The surface energy, work function and mean nearest-neighbour distance of 14 films with (001) faces were calculated with PBE. The program was Quantum ESPRESSO. The results are in the table.

| crystal | crystal structure | film | surface energy (J/m²) | work function (eV) | mean nearest-neighbour distance (Å) |
|---|---|---|---|---|---|
| Tc(001) | fcc | 3.9 Å | 2.8 | 4.218 | 2.4824 |
| ZrPtSi(001) | Pnma | 11.4 Å | 2.3 | 3.838 | 2.5752 |
| W2MoSi6(001) | C222 | 19.9 Å | 2.0 | 4.245 | 2.5284 |
| CoSi(001) | P2_13 | 8.9 Å | 1.9 | 4.518 | 2.3085 |
| TiSi2(001) | Fddd | 10.7 Å | 1.9 | 3.681 | 2.5199 |
| ReP3(001) | Pnma | 10.3 Å | 1.8 | 4.848 | 2.2640 |
| NbC(001) | rock salt | 13.5 Å | 1.4 | 3.726 | 2.1834 |
| Sc2Pt(001) | Pnma | 16.5 Å | 1.3 | 3.112 | 2.6701 |
| CdAg2(001) | Immm | 4.5 Å | 0.8 | 4.152 | 2.9266 |
| PtSn4(001) | Ccce | 13.1 Å | 0.6 | 4.201 | 2.7361 |
| LaAs(001) | rock salt | 12.4 Å | 0.6 | 3.696 | 3.0414 |
| Cd(001) | fcc | 11.3 Å | 0.5 | 4.146 | 3.1854 |
| In(001) | I4/mmm | 6.9 Å | 0.4 | 4.060 | 3.3625 |
| InBi(001) | P4/nmm | 10.0 Å | 0.2 | 4.353 | 3.1025 |

In(001) has the largest mean nearest-neighbour distance in the table, 3.3625 Å. The smallest mean nearest-neighbour distance belongs to NbC(001), with 2.1834 Å. Crystals with a higher surface energy mostly have a smaller mean nearest-neighbour distance. Compare ZrPtSi(001) and NbC(001). The surface energy is higher for ZrPtSi(001), 2.3 J/m² against 1.4 J/m². Still, the mean nearest-neighbour distance of ZrPtSi(001) is larger, 2.5752 Å against 2.1834 Å.